## Calculated density of states at the Fermi level, band gap and Young's modulus for crystals of two elements

The table below lists the density of states at the Fermi level, band gap and Young's modulus of 6 crystals of two elements, all calculated with PBE+D3(BJ) in the unnamed plane-wave code.

| crystal | structure | DOS at the Fermi level (states/eV per atom) | band gap (eV) | Young's modulus (GPa) |
|---|---|---|---|---|
| InSe | NiAs type | 0.30 | 0.000 | 69 |
| NbTe2 | CdI2 type | 0.66 | 0.000 | 84 |
| TaSe2 | P6_3/mmc | 0.92 | 0.000 | 68 |
| In2Te3 | R-3m | 0.24 | 0.000 | 45 |
| PtSe2 | CdI2 type | 0.26 | 0.000 | 109 |
| PtTe2 | CdI2 type | 0.45 | 0.000 | 104 |

Among these crystals, PtSe2 has the highest Young's modulus (109 GPa). The lowest value, 45 GPa, is found for In2Te3. Next, look at Young's modulus against density of states at the Fermi level. Here the values do not follow any clear pattern. Even with almost the same Young's modulus, 69 GPa for InSe and 68 GPa for TaSe2, these two crystals differ clearly in density of states at the Fermi level, at 0.30 states/eV per atom and 0.92 states/eV per atom.